For 10 films that contain vanadium, the table gives the maximum atomic spin moment, mean nearest-neighbour distance and density of states near the Fermi level. These values come from calculations with PBE, carried out in VASP.

| crystal | crystal structure | film | max. spin moment of an atom (μB) | mean nearest-neighbour distance (Å) | DOS within 0.2 eV of the Fermi level (states/eV per atom) |
|---|---|---|---|---|---|
| VNiSi(110) | half-Heusler | 7.8 Å | 0.00 | 2.320 | 0.61 |
| VAlBi(0001) | P3_112 | 4.8 Å | 0.15 | 2.562 | 0.76 |
| VFeCoSi(110) | F-43m | 4.0 Å | 0.38 | 2.284 | 1.00 |
| TiV3Co3Si2(110) | – | 12 Å, Ti at the surface | 0.57 | 2.317 | 0.43 |
| Hf3V2W5C5(11-20) | – | 8 Å, V at the surface | 0.76 | 2.093 | 0.74 |
| V3GaCo3Si2(110) | – | 12 Å, Ga at the surface | 1.23 | 2.315 | 0.56 |
| VO2(100) | rutile | 9.2 Å | 1.38 | 1.843 | 0.40 |
| TaVO4(100) | Cmmm | 9.9 Å | 2.20 | 1.931 | 0.40 |
| VMnNi4Si2(110) | – | 8 Å, V at the surface | 3.32 | 2.424 | 1.00 |
| V3Mn3Se2O10(100) | – | 10 Å, Se at the surface | 3.60 | 1.942 | 0.39 |

On the whole, crystals with a larger mean nearest-neighbour distance also have a higher density of states near the Fermi level, though the pattern is not without exceptions. One exception is VNiSi(110) compared with VFeCoSi(110). Although the mean nearest-neighbour distance of VNiSi(110) is larger, at 2.320 Å against 2.284 Å, its density of states near the Fermi level of 0.61 states/eV per atom is lower than the 1.00 states/eV per atom of VFeCoSi(110). The largest mean nearest-neighbour distance in the table belongs to VAlBi(0001), at 2.562 Å, and the smallest to VO2(100), at 1.843 Å.